### Formation energy and Fermi velocity of crystals of space group R-3m that contain tellurium

For 17 crystals of space group R-3m that contain tellurium, we compute the formation energy and Fermi velocity with PBEsol, using VASP, and collect the results in the table below.

```
crystal  formation energy (eV/atom)  mean Fermi velocity (×10⁵ m/s)
Eu2TeS                       -1.946                             1.5
Gd2TeSe                      -1.710                             2.1
CsNdTe2                      -1.343                             0.5
KNdTe2                       -1.335                             0.5
TbLuTe2                      -1.330                             1.3
GdLuTe2                      -1.318                             3.2
LuScTe2                      -1.133                             5.6
Sc2GeTe                      -1.068                             5.9
ScInTe2                      -0.834                             3.2
MgZnTe2                      -0.451                             4.5
Cd2TeS                       -0.352                             5.4
Ga2TeSe                      -0.291                             9.6
NiSnTe2                      -0.152                             7.3
GaAgTe2                      -0.133                             7.3
GeBiTe2                      -0.058                             9.8
CoNiTe2                       0.016                             4.4
TaVTe2                        0.216                             3.1
```

Of all the crystals here, TaVTe2 shows the highest formation energy, at 0.216 eV/atom, while Eu2TeS shows the lowest formation energy, at -1.946 eV/atom. As a rule, the table shows a higher formation energy for crystals whose Fermi velocity is higher. Compared with TaVTe2, Sc2GeTe goes against the trend. It has a higher Fermi velocity, 5.9 ×10⁵ m/s instead of 3.1 ×10⁵ m/s, and still its formation energy of -1.068 eV/atom is lower than the 0.216 eV/atom of TaVTe2. Likewise, Ga2TeSe does not follow the tendency when we compare it with CoNiTe2. Its Fermi velocity is higher, 9.6 ×10⁵ m/s against 4.4 ×10⁵ m/s, but its formation energy is lower, -0.291 eV/atom against 0.016 eV/atom. The mean formation energy is -1.260 eV/atom for the 3 crystals that contain lutetium, compared with -0.674 eV/atom for the rest of the table.